This step of the workflow collects the minimum direct gap, electron affinity, surface energy and ionisation energy of 8 films that contain lead, each calculated with PBE using Quantum ESPRESSO 7.5.

| crystal | crystal structure | film | minimum direct gap (eV) | electron affinity (eV) | surface energy (J/m²) | ionisation energy (eV) |
|---|---|---|---|---|---|---|
| Si3Pb2C5(100) | C2 | 15.0 Å | 1.0 | 3.103 | 1.3 | 4.03 |
| PbS(001) | rock salt | 9.0 Å | 1.0 | 3.507 | 0.2 | 4.51 |
| SnPbO2(11-20) | R3m | 3.8 Å | 2.1 | 2.438 | -0.1 | 4.56 |
| Sn4PbSe5(100) | I4/mmm | 8.6 Å | 0.9 | 3.742 | 0.2 | 4.58 |
| Pb3SeS2(100) | Imm2 | 4.3 Å | 1.8 | 3.212 | 0.2 | 4.95 |
| MgPbO2(100) | P4/nmm | 6.4 Å | 2.2 | 3.374 | 0.6 | 5.50 |
| HfPbS3(010) | Pnma | 5.7 Å | 1.8 | 4.031 | 0.5 | 5.75 |
| Cs2PbCl6(110) | Fm-3m | 7.6 Å | 1.6 | 5.654 | 0.1 | 7.29 |

At 5.654 eV, the electron affinity of Cs2PbCl6(110) is the largest in this set, while SnPbO2(11-20) has the smallest electron affinity, 2.438 eV. In this table, a larger electron affinity mostly goes along with a higher ionisation energy. This does not hold for PbS(001) and Pb3SeS2(100). Although PbS(001) has the larger electron affinity of the two (3.507 eV against 3.212 eV), its ionisation energy is lower, at 4.51 eV against 4.95 eV.